**Computed bulk modulus, Debye temperature, volume per atom and elastic constant C13 for crystals that contain tantalum**

For this table we took 10 crystals that contain tantalum and ran PET-MAD-S 1.6 calculations in UPET to get their bulk modulus, Debye temperature, volume per atom and elastic constant C13.

| crystal | bulk modulus (GPa) | elastic Debye temperature (K) | volume per atom (Å³) | C13 (GPa) |
|---|---|---|---|---|
| TiTaAlRu (P4mm) | 149.9 | 336.9 | 15.7 | 123.48 |
| TaMoC2 (P-6m2) | 252.0 | 560.1 | 11.0 | 112.34 |
| Ta2GeC (R-3m) | 165.0 | 309.0 | 14.2 | 107.34 |
| TaNbSi2 (R-3m) | 154.1 | 368.4 | 16.7 | 133.89 |
| TaMo2N3 (R32) | 236.3 | 496.3 | 10.3 | 138.35 |
| TaCu5 (P6_322) | 161.8 | 334.3 | 12.7 | 88.52 |
| Ta2C (P-31m) | 262.1 | 420.4 | 13.7 | 183.02 |
| TaRuGe (P-6m2) | 195.8 | 267.4 | 15.3 | 75.55 |
| TaNbWC3 (I4mm) | 276.6 | 480.2 | 10.9 | 125.22 |
| TaAs (I4_1md) | 150.7 | 349.9 | 17.3 | 96.07 |

Looking down the bulk modulus column, TaNbWC3 came out on top with 276.6 GPa, while TiTaAlRu was at the other end with 149.9 GPa. We saw bulk modulus run against volume per atom in the main, so that a larger volume per atom usually went with a lower bulk modulus. One exception was Ta2C against TaMo2N3. Ta2C had the larger volume per atom (13.7 Å³ against 10.3 Å³), yet its bulk modulus was higher, 262.1 GPa against 236.3 GPa. We grouped together the 4 crystals that contain carbon. Their bulk modulus averaged 238.9 GPa, while the other crystals averaged 174.8 GPa.